We list 9 crystals of space group C2 that contain sulfur in the table below. Each row shows the band gap, lattice parameter c and volume per atom of one crystal. These values were computed with PBE+D3 in CP2K.

| crystal | band gap (eV) | c (Å) | volume per atom (Å³) |
|---|---|---|---|
| Cd3SeS2 | 0.406 | 9.717 | 23.35 |
| Sb4S3O3 | 1.336 | 11.141 | 22.52 |
| Bi4S3O3 | 0.498 | 11.022 | 21.22 |
| Zn6Te2Se3S | 1.136 | 8.186 | 24.18 |
| Hg3SeS2 | 0.768 | 9.633 | 24.83 |
| P4S3O3 | 2.033 | 10.003 | 19.33 |
| As4S3O3 | 2.071 | 10.441 | 21.17 |
| Ag2P2Te5S | 0.000 | 7.441 | 28.28 |
| Hg3TeS2 | 0.478 | 9.759 | 26.79 |

The lattice parameter c ranges from 7.441 Å for Ag2P2Te5S to 11.141 Å for Sb4S3O3. As a rule, a larger lattice parameter c goes with a smaller volume per atom in this table.

Sb4S3O3 and P4S3O3 go against this tendency. The lattice parameter c of Sb4S3O3 is larger, at 11.141 Å against 10.003 Å. Yet its volume per atom is larger, at 22.52 Å³ against 19.33 Å³. Of the crystals in the table, 3 contain tellurium. For these, the lattice parameter c averages 8.462 Å. For the rest, it averages 10.326 Å. Take P4S3O3 10.003 Å, As4S3O3 10.441 Å, Sb4S3O3 11.141 Å, Bi4S3O3 11.022 Å. These crystals differ in one element only, which moves down its group. The lattice parameter c does not change in one direction throughout.